I run PET-MAD-S 1.6 calculations in UPET 0.3.1 for 13 crystals of space group I-42d, and the table shows the resulting longitudinal speed of sound, mean nearest-neighbour distance and elastic constant C11.

| crystal | longitudinal speed of sound (km/s) | mean nearest-neighbour distance (Å) | C11 (GPa) |
|---|---|---|---|
| AgGaS2 | 4.36 | 2.36 | 84 |
| SiPbC2 | 6.13 | 2.00 | 251 |
| NaGaS2 | 4.20 | 2.40 | 80 |
| AgPN2 | 6.80 | 1.83 | 301 |
| CdSiAs2 | 4.66 | 2.44 | 99 |
| BeSnP2 | 5.93 | 2.28 | 120 |
| GaCuS2 | 5.29 | 2.30 | 105 |
| CdGeAs2 | 4.28 | 2.50 | 92 |
| ZnSnSb2 | 3.69 | 2.69 | 66 |
| GaCuSe2 | 4.27 | 2.42 | 87 |
| CdSnAs2 | 3.86 | 2.64 | 72 |
| CdPbAs2 | 3.41 | 2.67 | 65 |
| CdSnSb2 | 3.46 | 2.83 | 59 |

Of all the crystals here, AgPN2 comes out with the highest elastic constant C11 (301 GPa), while CdSnSb2 has the lowest (59 GPa). Crystals with a higher elastic constant C11 mostly have a higher longitudinal speed of sound as well, though not without exception. Compare CdGeAs2 with AgGaS2. The elastic constant C11 is 92 GPa for CdGeAs2 and 84 GPa for AgGaS2. The longitudinal speed of sound is 4.28 km/s and 4.36 km/s. So CdGeAs2 has the higher elastic constant C11 and yet the lower longitudinal speed of sound. With one element going down a group (CdSiAs2 99 GPa, CdGeAs2 92 GPa, CdSnAs2 72 GPa, CdPbAs2 65 GPa), the elastic constant C11 falls step by step.